Density of states near the Fermi level and work function were calculated for 15 films with (11-20) faces with RPBE in GPAW 26.7.0 and are collected below. Geometry from a prior relaxation with PBEsol.

| crystal | crystal structure | film | DOS within 0.2 eV of the Fermi level (states/eV per atom) | work function (eV) |
|---|---|---|---|---|
| TaN(11-20) | – | 9 Å, Ta at the surface | 0.498 | 4.316 |
| Au3Pd2Pt(11-20) | – | 8 Å, Pt at the surface | 1.054 | 5.050 |
| PtRh(11-20) | R-3m | 9.5 Å | 1.798 | 4.805 |
| AlCuAg(11-20) | P3m1 | 4.2 Å | 0.537 | 4.323 |
| Co3Ag2Pd(11-20) | – | 8 Å, Pd at the surface | 1.057 | 4.354 |
| CoAg(11-20) | – | 8 Å, Ag at the surface | 1.000 | 3.997 |
| TaSi3C4(11-20) | P3m1 | 4.7 Å | 0.240 | 4.450 |
| SnGeSiC(11-20) | P3m1 | 5.6 Å | 0.288 | 4.773 |
| In2AsP(11-20) | – | 10 Å, In at the surface | 0.542 | 4.302 |
| AlB2(11-20) | P6/mmm | 12.0 Å | 0.163 | 4.607 |
| AuPd(11-20) | – | 8 Å, Pd at the surface | 0.988 | 4.861 |
| PdPtSnSb(11-20) | P3m1 | 8.2 Å | 0.574 | 4.490 |
| Ga2Te3(11-20) | R-3m | 6.1 Å | 0.426 | 4.597 |
| TaP(11-20) | WC type | 9.9 Å | 0.460 | 3.995 |
| CoW(11-20) | WC type | 4.0 Å | 1.126 | 4.037 |

Density of states near the Fermi level versus work function: no discernible pattern. Pair PtRh(11-20)/SnGeSiC(11-20). Work function: 4.805 eV/4.773 eV, nearly equal. Density of states near the Fermi level: 1.798 states/eV per atom/0.288 states/eV per atom, clearly apart.